For 15 crystals of three elements, we calculated the densities of states near the Fermi level with PBEsol, using VASP. The results are collected in the table below. The geometries were taken from a preceding relaxation with PBE. The mean atomic mass needs no calculation, since it follows from the chemical formula alone.

```
crystal    structure  DOS within 0.2 eV of the Fermi level (states/eV per atom)  mean atomic mass (u)
NiCu2Sn         Cmcm                                                       0.45                  76.1
Zr2TiSe6       P-3m1                                                       0.49                  78.2
TaNb4N5         R-3m                                                       0.48                  62.3
Zr3HfSi4          Pm                                                       0.26                  70.6
Pd3GePb2        R-3m                                                       0.52                 134.4
TiTaN         P4/nmm                                                       0.98                  80.9
Ti2Si3Ge          C2                                                       0.37                  42.1
TiSiGe          F222                                                       0.37                  49.5
ReWB            Fmmm                                                       0.55                 127.0
MnNi2Ge2        Cmcm                                                       0.44                  63.5
TiWO4          I-4m2                                                       0.33                  49.3
ScAl2As3       P-6m2                                                       0.24                  53.9
Ba3La2Bi3      P-4m2                                                       1.23                 164.6
Zr3AlN          Cmcm                                                       0.61                  62.9
ZrPbH3          Cmcm                                                       0.20                  60.3
```

Of all entries, Ba3La2Bi3 shows the highest density of states near the Fermi level and ZrPbH3 the lowest, at 1.23 states/eV per atom and 0.20 states/eV per atom respectively. Crystals with a higher mean atomic mass tend to have a higher density of states near the Fermi level as well, although the trend is not strict. Compared with Ti2Si3Ge, ZrPbH3 has a higher mean atomic mass (60.3 u versus 42.1 u) but a density of states near the Fermi level that is lower (0.20 states/eV per atom versus 0.37 states/eV per atom), contrary to the general tendency.